# A comparison of distance to the site's neighbours and change in volume per atom across tellurium-doped crystals

For this report I calculated the distance to the site's neighbours and change in volume per atom of 17 tellurium-doped crystals, using Stillinger-Weber in LAMMPS, and the results are gathered in the table below.

```
crystal,crystal structure,defect,mean distance to neighbours (Å),change in volume (%)
Zn2SeS,P-4m2,"Te-doped, cell of 32 atoms",2.593,2.325
Cd6SeS5,Cm,"Te-doped, cell of 24 atoms",2.713,2.784
Zn2CdSe3,P3m1,"Te-doped, cell of 24 atoms",2.616,2.239
CdS,wurtzite,"Te-doped, cell of 48 atoms",2.706,1.377
CdSe,zinc blende,"Te-doped, cell of 32 atoms",2.751,1.285
ZnCdSeS,P3m1,"Te-doped, cell of 36 atoms",2.667,2.049
ZnS,zinc blende,"Te-doped, cell of 32 atoms",2.581,3.088
Zn2Cd2HgS5,R3m,"Te-doped, cell of 30 atoms",2.657,2.751
ZnCdSe2,P3m1,"Te-doped, cell of 36 atoms",2.672,1.254
CdZnS2,P3m1,"Te-doped, cell of 36 atoms",2.637,2.263
Cd6Se5S,P3m1,"Te-doped, cell of 36 atoms",2.741,1.188
Cd3Hg3Se5S,P3m1,"Te-doped, cell of 36 atoms",2.746,1.181
Cd4Se3S,Cm,"Te-doped, cell of 32 atoms",2.726,1.348
Cd3SeS2,P3m1,"Te-doped, cell of 36 atoms",2.717,1.206
HgS,zinc blende,"Te-doped, cell of 32 atoms",2.738,1.814
CdHgS2,P6_3mc,"Te-doped, cell of 32 atoms",2.702,1.962
CdHgSeS,P3m1,"Te-doped, cell of 36 atoms",2.730,1.075
```

The data suggest that the change in volume per atom tends to decrease as the distance to the site's neighbours increases, even if not every crystal follows this. Te-doped Cd6SeS5 and Te-doped Zn2CdSe3 are a case where the tendency fails, since Te-doped Cd6SeS5 has the larger distance to the site's neighbours (2.713 Å compared with 2.616 Å) but a change in volume per atom that is larger (2.784 % compared with 2.239 %).